Crystals of space group R3m: volume per atom, elastic constant C13 and elastic constant C33

Calculated volume per atom, elastic constant C13 and elastic constant C33 for 18 crystals of space group R3m. Method: PET-OMAD-S. Code: UPET 0.3.1.

\begin{tabular}{lrrr}
\hline
crystal & volume per atom (Å³) & C13 (GPa) & C33 (GPa) \\
\hline
VWAsC & 12.536 & 165.44 & 346 \\
HfSiC2 & 13.043 & 100.43 & 335 \\
InB3P4 & 14.368 & 32.49 & 78 \\
In3B4Sb4As3 & 21.800 & 55.84 & 138 \\
ZnBeTeSe & 22.194 & 30.81 & 120 \\
HfCdAu2Sn2 & 22.449 & 76.85 & 135 \\
NaScTeS & 23.504 & 24.41 & 69 \\
Mg2SeS & 24.281 & 35.48 & 80 \\
Al2Ga5Bi3As4 & 26.379 & 29.48 & 99 \\
GePbTeSe & 27.253 & 28.15 & 56 \\
Tl3BiSe3 & 29.292 & 18.54 & 27 \\
ZrZnSb2 & 30.595 & 36.75 & 73 \\
Cd2TeSe & 31.120 & 30.77 & 73 \\
In5Sb4P & 32.644 & 27.11 & 83 \\
ZnCd3HgTe5 & 33.048 & 28.07 & 73 \\
AlIn6Sb7 & 33.794 & 25.93 & 86 \\
K2Ba3SrCa2 & 55.571 & 7.86 & 16 \\
K2Ba3Sr2Ca & 57.158 & 3.66 & 16 \\
\hline
\end{tabular}

The volume per atom of K2Ba3Sr2Ca is the largest here, 57.158 Å³. That of VWAsC is the smallest, 12.536 Å³. Volume per atom and elastic constant C13 tend to move in opposite directions here. There are exceptions. Cd2TeSe is an exception with respect to NaScTeS. Its volume per atom is larger (31.120 Å³ against 23.504 Å³), but its elastic constant C13 is higher (30.77 GPa against 24.41 GPa). ZnCd3HgTe5 also goes against the trend when compared with Tl3BiSe3. Its volume per atom is larger (33.048 Å³ vs. 29.292 Å³). Yet its elastic constant C13 is higher (28.07 GPa vs. 18.54 GPa).